The table lists density of states near the Fermi level, mean nearest-neighbour distance and band gap for 19 crystals that contain aluminium. All values were calculated with LAK in VASP.

```
crystal          structure  DOS within 0.2 eV of the Fermi level (states/eV per atom)  mean nearest-neighbour distance (Å)  band gap (eV)
CaAl2          cubic Laves                                                        0.4                               2.9806            0.0
CaAl2               I4/mmm                                                        0.4                               2.9197            0.0
ScAl3           Cu3Au type                                                        0.3                               2.8982            0.0
ZnAl                  R-3m                                                        0.3                               2.7719            0.0
AlWMo                 I4mm                                                        0.7                               2.7053            0.0
TiAl2Pt             P4/mmm                                                        0.3                               2.7043            0.0
Ti3AlRh4             Im-3m                                                        1.2                               2.6885            0.0
TaAlRu2             P4/mmm                                                        0.2                               2.6873            0.0
Al3Cu               P4/mmm                                                        0.3                               2.6595            0.0
YAl2Ge2              P-3m1                                                        0.3                               2.6442            0.0
AlPt                 P2_13                                                        0.2                               2.6176            0.0
Al2CuIr             P4/mmm                                                        0.3                               2.5883            0.0
TiAlNi2            Heusler                                                        0.8                               2.5632            0.0
MnAlMo                I4mm                                                        0.5                               2.5393            0.0
AlCoPt        half-Heusler                                                        1.2                               2.5334            0.0
VAlNi2             Heusler                                                        0.8                               2.5194            0.0
Al3Pt2               P-3m1                                                        0.2                               2.5180            0.0
AlNi                  R-3m                                                        0.4                               2.5139            0.0
AlGaO3    cubic perovskite                                                        0.4                               1.9758            0.0
```

Across this table, knowing the density of states near the Fermi level of a crystal says little about its mean nearest-neighbour distance. At 2.9806 Å, CaAl2 (cubic Laves) has the largest mean nearest-neighbour distance in the table. At the other end stands AlGaO3, with 1.9758 Å.